Here are 13 point defects in crystals that contain nitrogen, each with its maximum gap near the Fermi level, distance to the site's neighbours and change in volume per atom. The numbers come from calculations with r2SCAN, run in VASP.

```
crystal     crystal structure                      defect  max. gap near the Fermi level (eV)  mean distance to neighbours (Å)  change in volume (%)
Si5GeN8                    Cc   B-doped, cell of 28 atoms                               4.614                             1.60                  -2.2
Al3InB2N6                  P1                     16.7% O                               1.635                             1.64                   1.6
Al5BN6                     R3  Si-doped, cell of 48 atoms                               4.969                             1.77                   2.0
SiGe5N8                    Pm  Ga-doped, cell of 28 atoms                               2.732                             1.88                   1.0
Al2Ga2InN5                R3m                     6.67% O                               0.812                             2.03                   1.1
Zr3Si3N8                   R3   C-doped, cell of 28 atoms                               1.682                             2.09                   0.1
NaSnN                  P6_3mc                    12.5% Sb                               1.285                             2.15                   0.2
Si3N4                   Fd-3m  Ce-doped, cell of 28 atoms                               1.984                             2.19                   8.3
YScInN3                  P3m1  Hf-doped, cell of 24 atoms                               1.391                             2.26                  -0.2
InAlN2                   R-3m                    14.3% Sn                               2.064                             2.31                   1.3
Sc2GaIn2N5                R3m                       20% C                               0.333                             2.34                   2.4
Y3Sc4N7                  C2/m                     7.14% O                               0.590                             2.38                  -0.5
AlN                  wurtzite  Cl-doped, cell of 72 atoms                               4.470                             2.39                   2.4
```

Of all the crystals here, Ce-doped Si3N4 has the largest change in volume per atom, at 8.3 %. B-doped Si5GeN8 has the smallest, at -2.2 %. The distance to the site's neighbours and the change in volume per atom do not follow each other in any obvious way.